This table gives the electron affinity, minimum direct gap and ionisation energy of 7 films with (001) faces. All values were calculated with optB88-vdW using CP2K. Prior to these calculations, the crystal structures were relaxed with PBE.

| crystal | crystal structure | film | electron affinity (eV) | minimum direct gap (eV) | ionisation energy (eV) |
|---|---|---|---|---|---|
| SiGeO4(001) | P2_1 | 7.1 Å | 5.56 | 2.7 | 8.28 |
| TiGe2O6(001) | C2 | 5.9 Å | 5.29 | 2.8 | 8.06 |
| GeO2(001) | – | 9 Å, O at the surface | 6.77 | 0.5 | 7.28 |
| Si(001) | diamond | 5.5 Å, H-capped | 3.30 | 2.3 | 5.59 |
| TiWO4(001) | P2_1/c | 9.9 Å | 5.04 | 0.6 | 5.28 |
| PtBiTe(001) | P2_13 | 6.8 Å | 4.30 | 0.2 | 4.50 |
| ScN(001) | rock salt | 9.0 Å | 3.70 | 0.1 | 3.85 |

In general, the ionisation energy is higher where the electron affinity is larger, though not in every case. This does not hold for PtBiTe(001) and Si(001). Although the electron affinity of PtBiTe(001) is larger (4.30 eV compared with 3.30 eV), its ionisation energy of 4.50 eV is lower than the 5.59 eV of Si(001).